The table collects calculated change in volume per atom and substitution energy for 18 point defects in crystals that contain carbon. The method was PBEsol, and the program GPAW.

| crystal | crystal structure | defect | change in volume (%) | substitution energy (eV) |
|---|---|---|---|---|
| SiSnC | P3m1 | In-doped, cell of 24 atoms | -0.22 | 0.180 |
| Si4GeC3 | Pmm2 | Al-doped, cell of 32 atoms | 0.44 | -1.034 |
| Ge7C | P-43m | B-doped, cell of 32 atoms | 0.42 | -1.579 |
| SnC | zinc blende | Ga-doped, cell of 32 atoms | -1.23 | 0.254 |
| Si5Ge2C3 | Cm | P-doped, cell of 30 atoms | 1.14 | 0.440 |
| Si3GeC4 | P3m1 | N-doped, cell of 32 atoms | -0.48 | -0.082 |
| GeSn2C | R3m | Nb-doped, cell of 28 atoms | -2.03 | 0.044 |
| Si7C | P-43m | P-doped, cell of 32 atoms | -0.49 | 0.136 |
| Si3Ge4C | R3m | Sn-doped, cell of 32 atoms | 1.91 | -0.926 |
| Si3GeC2 | Pmm2 | B-doped, cell of 24 atoms | -2.75 | 0.252 |
| Si5SnC6 | Cm | In-doped, cell of 36 atoms | 2.37 | 3.234 |
| Zr2SeC | R-3m | Hf-doped, cell of 28 atoms | -0.15 | 0.175 |
| HfSiC2 | R3m | Ga-doped, cell of 28 atoms | 1.31 | 1.648 |
| Ti2PbC | P6_3/mmc | Hf-doped, cell of 32 atoms | 1.11 | 0.054 |
| ZrTaC2 | P-3m1 | Hf-doped, cell of 36 atoms | -0.16 | -0.128 |
| Ti3GeC2 | P6_3/mmc | In-doped, cell of 48 atoms | 1.12 | 0.811 |
| Zr3NbC4 | R-3m | Ta-doped, cell of 32 atoms | -0.95 | 0.412 |
| Ge5C | I-4m2 | Al-doped, cell of 30 atoms | 3.74 | -2.902 |

No crystal in the table exceeds In-doped Si5SnC6 in substitution energy, which reaches 3.234 eV there, and none falls below Al-doped Ge5C, at -2.902 eV. Ordering the crystals by substitution energy does not bring any evident order to their change in volume per atom. Averaged over the 9 crystals that contain germanium, the substitution energy is -0.553 eV. Over the remaining crystals it is 0.663 eV. Each defect is taken to be neutral, and its energy is calculated for atoms exchanged with the pure elements.